# Calculated mean nearest-neighbour distance and surface energy for films with (0001) faces

Each row is one of 14 films with (0001) faces, with its calculated mean nearest-neighbour distance and surface energy. The method was MACE-MPA-0, and the program was MACE.

```
crystal        crystal structure    film  mean nearest-neighbour distance (Å)  surface energy (J/m²)
Nb3Te4(0001)              P6_3/m   7.3 Å                                 2.74                   0.71
Co(0001)                P6_3/mmc   6.0 Å                                 2.46                   2.25
Cu3AgO2(0001)               R-3m   9.2 Å                                 1.92                   0.29
Mn3Ga(0001)             P6_3/mmc   4.2 Å                                 2.60                   1.64
Cu3Sn(0001)             P6_3/mmc   4.2 Å                                 2.62                   0.78
GaInO3(0001)                 R-3   4.7 Å                                 2.01                   1.26
MgNi4S6(0001)                R-3  10.7 Å                                 2.26                   0.90
Ti(0001)                  P6/mmm   7.5 Å                                 2.70                   2.37
AlGaO3(0001)                 R-3   4.5 Å                                 1.82                   1.08
Mn3Ge(0001)             P6_3/mmc   4.1 Å                                 2.56                   1.49
Mg3Cd(0001)             P6_3/mmc   7.7 Å                                 3.14                   0.55
Zr3Hf(0001)             P6_3/mmc  10.2 Å                                 3.06                   1.51
Zn(0001)                     hcp   4.9 Å                                 2.65                   0.36
Sr3CrN3(0001)             P6_3/m   7.9 Å                                 2.13                   0.55
```

- The largest mean nearest-neighbour distance belongs to Mg3Cd(0001) (3.14 Å), and the smallest mean nearest-neighbour distance to AlGaO3(0001) (1.82 Å).
- Across these rows, mean nearest-neighbour distance and surface energy vary without a clear pattern.
- The mean nearest-neighbour distance of Mn3Ga(0001) is 2.60 Å, that of Zn(0001) is 2.65 Å, nearly the same. The surface energy is 1.64 J/m² for Mn3Ga(0001) but 0.36 J/m² for Zn(0001).